### A table of change in volume per atom, distance to the site's neighbours and maximum gap near the Fermi level for point defects in crystals that contain sulfur

The table below lists 6 point defects in crystals that contain sulfur with their change in volume per atom, distance to the site's neighbours and maximum gap near the Fermi level, all of them calculated with PBE+D3(BJ) in VASP.

| crystal | crystal structure | defect | change in volume (%) | mean distance to neighbours (Å) | max. gap near the Fermi level (eV) |
|---|---|---|---|---|---|
| Mo2Se3S | P3m1 | Bi-doped, cell of 24 atoms | 4.5 | 2.80 | 0.2 |
| W4SeS7 | Pm | 7.14% P | -0.9 | 2.42 | 0.6 |
| W3MoSeS7 | P3m1 | 4.76% Sb | 1.3 | 2.76 | 0.4 |
| GaInSeS | R3m | Mg-doped, cell of 28 atoms | -1.1 | 2.55 | 0.4 |
| ZnCdSeS | R3m | 14.3% P | -0.6 | 2.36 | 0.8 |
| PtSnSeS3 | Pm | Ti-doped, cell of 24 atoms | -2.2 | 2.49 | 0.2 |

If you sort by distance to the site's neighbours, the maximum gaps near the Fermi level tend to drop as you go, so a larger distance to the site's neighbours mostly goes with a smaller maximum gap near the Fermi level. The tendency does not hold for every pair. W3MoSeS7 with 4.76% Sb has the larger distance to the site's neighbours (2.76 Å against 2.49 Å for Ti-doped PtSnSeS3), yet its maximum gap near the Fermi level of 0.4 eV is larger than that of Ti-doped PtSnSeS3, at 0.2 eV.